I used VASP 6.6.1 with r2SCAN+D3(BJ) to calculate the minimum direct gap and effective electron mass of the 8 crystals that contain sulfur in this table. The geometries come from an earlier relaxation with PBEsol. Unlike the other columns, the mean atomic mass follows directly from the formula.

| crystal | structure | minimum direct gap (eV) | mean atomic mass (u) | electron mass (mₑ) |
|---|---|---|---|---|
| Cd5HgSe4S2 | P3m1 | 0.6 | 95.22 | 0.082 |
| ZnCd5Se4S2 | P3m1 | 1.2 | 83.95 | 0.120 |
| MgCd2SeS2 | I-4m2 | 1.9 | 65.37 | 0.181 |
| MgZn2SeS2 | I-4m2 | 2.6 | 49.69 | 0.198 |
| Cd5SnSe4S2 | P3m1 | 1.1 | 88.40 | 0.199 |
| Mg3Te2S | P-3m1 | 1.9 | 60.03 | 0.266 |
| Al2CS | P3m1 | 2.7 | 24.51 | 0.385 |
| Mg6ZnS7 | R-3m | 2.8 | 31.12 | 0.434 |

Mg6ZnS7 has the largest effective electron mass in the table, 0.434 mₑ, and Cd5HgSe4S2 has the smallest effective electron mass, 0.082 mₑ. On the whole, the effective electron mass is smaller where the mean atomic mass is higher. Cd5SnSe4S2 and MgCd2SeS2 go against this. Cd5SnSe4S2 has the higher mean atomic mass of the two, 88.40 u compared with 65.37 u, but its effective electron mass, 0.199 mₑ, is larger than the 0.181 mₑ of MgCd2SeS2.